The table lists the effective electron mass and band gap of 6 crystals of space group R-3, calculated with rev-vdW-DF2 in Quantum ESPRESSO. Mean atomic masses were computed from the formula of each crystal and are not results of the calculations.

| crystal | electron mass (mₑ) | band gap (eV) | mean atomic mass (u) |
|---|---|---|---|
| CdPSe3 | 0.2 | 1.05 | 76.06 |
| GeSiO3 | 1.0 | 2.89 | 29.74 |
| Sn2S3O12 | 1.7 | 2.73 | 30.92 |
| SiSbTe3 | 0.1 | 0.37 | 106.53 |
| Ge2O3 | 1.4 | 3.01 | 38.65 |
| AgBiP2Se6 | 0.2 | 1.11 | 85.26 |

A larger effective electron mass is mostly accompanied by a larger band gap in this table. One deviation concerns Sn2S3O12 and GeSiO3: with 1.7 mₑ against 1.0 mₑ, Sn2S3O12 has the larger effective electron mass, yet its band gap, 2.73 eV, is smaller than the 2.89 eV of GeSiO3. Of the crystals in the table, Ge2O3 has the largest band gap (3.01 eV) and SiSbTe3 the smallest band gap (0.37 eV). A mean band gap of 2.88 eV is found for the 3 crystals that contain oxygen, and one of 0.84 eV for the rest.